### Crystals of space group P6_3/mmc: calculated Debye temperature and heat capacity at 300 K

We calculated the Debye temperature and heat capacity at 300 K of 18 crystals of space group P6_3/mmc with PET-OMAD-S as implemented in UPET 0.3.1, and the table that follows reports the values obtained.

| crystal | elastic Debye temperature (K) | isobaric heat capacity at 300 K (J/(K·mol of atoms)) |
|---|---|---|
| BaAuAs | 212 | 24.99 |
| BaLiSb | 232 | 24.06 |
| SrAgP | 310 | 24.45 |
| ReB2 | 704 | 15.83 |
| Hf3Be | 217 | 23.51 |
| RbAuTe | 157 | 25.12 |
| TiBeSi | 656 | 19.11 |
| Si | 563 | 20.15 |
| Na3Sb | 232 | 24.87 |
| BaLiP | 302 | 23.54 |
| NaNbSe2 | 318 | 23.72 |
| LiNbS2 | 460 | 21.83 |
| KNbO2 | 572 | 20.36 |
| Na3As | 272 | 24.56 |
| Li3N | 883 | 18.42 |
| BaAgSb | 210 | 25.30 |
| HfAlPd2 | 303 | 23.74 |
| MoB2 | 837 | 16.08 |

A general tendency emerges from the data, in that a lower heat capacity at 300 K is usually found in crystals with a higher Debye temperature. Not all crystals follow the trend, as SrAgP and Hf3Be show. The Debye temperature is higher for SrAgP (310 K versus 217 K), but the heat capacity at 300 K of SrAgP, 24.45 J/(K·mol of atoms), is higher than that of Hf3Be, 23.51 J/(K·mol of atoms). Of all the crystals listed, BaAgSb shows the highest heat capacity at 300 K (25.30 J/(K·mol of atoms)) and ReB2 the lowest (15.83 J/(K·mol of atoms)).